## The density and lattice parameter a of crystals with the zinc-blende structure

We calculated the density and lattice parameter a for 11 crystals with the zinc-blende structure with HF in VASP. The results are given in the table. The mean atomic mass needed no calculation of the kind described above, since it followed from the formula alone.

```
crystal  mean atomic mass (u)  density (g/cm³)  a (Å)
HgTe                      164              7.4   6.65
CdTe                      120              5.4   6.67
HgS                       116              6.9   6.06
SnSe                       99              3.9   6.94
InAs                       95              5.4   6.14
GaAs                       72              5.1   5.73
CdS                        72              4.4   6.03
BeTe                       68              4.9   5.69
ZnS                        49              3.7   5.58
NiO                        37              5.6   4.45
BP                         21              2.9   4.57
```

In this set, the lattice parameter a ranged from 4.45 Å for NiO to 6.94 Å for SnSe. On the whole, the lattice parameter a was larger where the mean atomic mass was higher. Comparing HgTe with SnSe gave a counterexample. The mean atomic mass of HgTe, 164 u, was higher than that of SnSe, 99 u, whereas its lattice parameter a, 6.65 Å, was smaller than the 6.94 Å found for SnSe. Along the series ZnS 5.58 Å, CdS 6.03 Å, HgS 6.06 Å, where one element moved down its group, the lattice parameter a grew steadily.